### Volume per atom and formation energy of crystals of space group P6_3/mmc

The table below gathers 10 crystals of space group P6_3/mmc and gives their volume per atom and formation energy, all calculated with HSE06 in the unnamed plane-wave code.

| crystal | volume per atom (Å³) | formation energy (eV/atom) |
|---|---|---|
| Ti3Ag | 17.03 | 0.20 |
| CaCuAs | 20.12 | -0.94 |
| CaCuP | 18.58 | -0.96 |
| Ti2AlN | 12.90 | -1.27 |
| Sc2GaC | 17.31 | -0.67 |
| CaCuSb | 23.64 | -0.81 |
| SrZnSi | 24.11 | -0.45 |
| Al3Pt | 15.80 | -0.59 |
| Ti2Sn | 17.92 | -0.38 |
| Ta2Al3Pt | 15.37 | -0.74 |

The volume per atom and the formation energy show no clear connection in this table. Of all the crystals listed, SrZnSi has the largest volume per atom, namely 24.11 Å³, and Ti2AlN the smallest, namely 12.90 Å³.